Calculated ionisation energy, band gap and electron affinity are tabulated for 8 films that contain gallium. Calculations were done with BLYP in SIESTA 5.4.2. The geometries used here come from an earlier relaxation with PBEsol.

```
crystal          crystal structure    film  ionisation energy (eV)  band gap (eV)  electron affinity (eV)
GaInAs2(11-20)                P3m1   6.2 Å                   4.891           0.89                     4.0
Ga3SbAsP(11-20)               P3m1   4.1 Å                   4.737           1.48                     3.3
GaAlAs2(11-20)                 R3m   4.0 Å                   5.062           1.84                     3.2
GaCuO2(100)                 Pna2_1   5.3 Å                   4.584           0.53                     4.1
Ga3SbAs2(010)                   Cc   7.1 Å                   4.388           0.93                     3.5
AlGaO3(0001)                   R-3  17.7 Å                   6.463           3.90                     2.6
NbGaO4(100)                  I-4m2   5.7 Å                   6.226           1.87                     4.4
Ga2O3(0001)                   R-3c   6.7 Å                   6.950           3.14                     3.8
```

At 3.90 eV, the band gap of AlGaO3(0001) is the largest in the table. The smallest is that of GaCuO2(100), at 0.53 eV. Where the band gap is larger, the ionisation energy is usually higher as well. Against this trend, the ionisation energy of Ga3SbAsP(11-20) (4.737 eV) is lower than that of GaInAs2(11-20) (4.891 eV), even though the band gap of Ga3SbAsP(11-20) (1.48 eV) is larger than that of GaInAs2(11-20) (0.89 eV). With almost equal band gap, 1.84 eV for GaAlAs2(11-20) and 1.87 eV for NbGaO4(100), the two still differ clearly in ionisation energy (5.062 eV and 6.226 eV). The 4 crystals that contain oxygen have a mean band gap of 2.36 eV, the others a mean of 1.29 eV.